**Properties of crystals of space group P6_3mc: density and band gap**

Listed here are 7 crystals of space group P6_3mc together with their density and band gap. All values were obtained from rVV10 calculations carried out in the unnamed plane-wave code.

| crystal | density (g/cm³) | band gap (eV) |
|---|---|---|
| MoTeSe | 7.040 | 0.63 |
| ZrTeSe | 5.678 | 0.00 |
| CdI2 | 5.547 | 1.95 |
| NiSe2 | 6.141 | 0.00 |
| PbI2 | 5.960 | 1.98 |
| NiO2 | 5.001 | 0.75 |
| NbSiC2 | 4.758 | 0.00 |

For the crystals listed, the density varies without any clear dependence on the band gap. Among these crystals, MoTeSe shows the highest density (7.040 g/cm³), while NbSiC2 shows the lowest (4.758 g/cm³). The 3 crystals that contain selenium have a mean density of 6.286 g/cm³, compared with 5.316 g/cm³ for the rest.